# Calculated Fermi velocity, mean nearest-neighbour distance and minimum optical phonon frequency of crystals of space group P4/mmm

The table lists the Fermi velocity, mean nearest-neighbour distance and minimum optical phonon frequency of 8 crystals of space group P4/mmm, calculated with PBEsol in GPAW 26.7.0.

| crystal | mean Fermi velocity (×10⁵ m/s) | mean nearest-neighbour distance (Å) | min. optical phonon at Γ (cm⁻¹) |
|---|---|---|---|
| TiNi | 3.53 | 2.572 | 214.17 |
| InAuAs2 | 8.94 | 2.685 | -78.56 |
| VIr | 4.50 | 2.651 | 179.18 |
| Fe3Pt | 2.61 | 2.493 | 139.49 |
| ZnRu2Si | 3.89 | 2.519 | 128.05 |
| ZrHfSiB | 6.71 | 2.547 | 108.89 |
| GaInSe2 | 8.41 | 2.809 | 52.22 |
| WSi2 | 3.61 | 2.418 | 207.23 |

GaInSe2 has the largest mean nearest-neighbour distance in the table, 2.809 Å, and WSi2 the smallest, 2.418 Å. Crystals with a higher Fermi velocity mostly have a larger mean nearest-neighbour distance as well. One exception is ZnRu2Si against TiNi: ZnRu2Si has the higher Fermi velocity (3.89 ×10⁵ m/s against 3.53 ×10⁵ m/s), yet its mean nearest-neighbour distance is smaller (2.519 Å against 2.572 Å). Negative entries in the phonon frequency table represent imaginary frequencies. Where these occur, the structure is dynamically unstable as given.